The following table gives electron affinity, ionisation energy and band gap for 17 films with (11-20) faces that contain phosphorus. Each value is a calculated one. The method is HSE06, and the program is VASP 6.6.1. These calculations start from structures relaxed beforehand with PBE.

| crystal | crystal structure | film | electron affinity (eV) | ionisation energy (eV) | band gap (eV) |
|---|---|---|---|---|---|
| Ga2In2AsP3(11-20) | R3m | 4.1 Å | 3.35 | 5.881 | 2.5 |
| Al3AsP2(11-20) | P3m1 | 9.9 Å | 4.43 | 6.038 | 1.6 |
| B2PN(11-20) | R3m | 5.8 Å | 3.78 | 5.861 | 2.1 |
| In2SbP(11-20) | P3m1 | 6.7 Å | 4.10 | 5.400 | 1.3 |
| In3SbP2(11-20) | P3m1 | 8.7 Å | 3.77 | 5.318 | 1.5 |
| Mg2Sn2As3P(11-20) | – | 9 Å, P at the surface | 4.42 | 5.585 | 1.2 |
| AlIn2P3(11-20) | P3m1 | 6.2 Å | 4.49 | 5.856 | 1.4 |
| AlGaSbP(11-20) | P3m1 | 6.2 Å | 4.36 | 5.480 | 1.1 |
| AlIn4As2P3(11-20) | R3m | 4.2 Å | 3.35 | 5.817 | 2.5 |
| AlInP2(11-20) | R3m | 6.1 Å | 4.61 | 5.891 | 1.3 |
| AlGaPN(11-20) | P3m1 | 7.1 Å | 3.94 | 5.885 | 1.9 |
| In6BiSb3P2(11-20) | – | 7 Å, P at the surface | 4.25 | 5.084 | 0.8 |
| Ga2In2AsPN2(11-20) | – | 8 Å, P at the surface | 4.44 | 5.629 | 1.2 |
| InBPN(11-20) | R3m | 8.5 Å | 4.32 | 5.216 | 0.9 |
| AlP(11-20) | wurtzite | 15.5 Å | 3.54 | 6.180 | 2.6 |
| In2PN(11-20) | P3m1 | 5.8 Å | 4.41 | 5.688 | 1.3 |
| In3As2P(11-20) | P3m1 | 8.6 Å | 3.86 | 5.424 | 1.6 |

- The band gap tends to follow the ionisation energy. When the ionisation energy is higher, the band gap is mostly larger.
- AlInP2(11-20) and AlIn4As2P3(11-20) break the pattern. The ionisation energy is 5.891 eV for AlInP2(11-20) and 5.817 eV for AlIn4As2P3(11-20). The band gap is 1.3 eV for AlInP2(11-20) and 2.5 eV for AlIn4As2P3(11-20), so that of AlInP2(11-20) is smaller.
- We can split the table in two. The 4 crystals that contain antimony average 5.321 eV in ionisation energy. The others average 5.765 eV.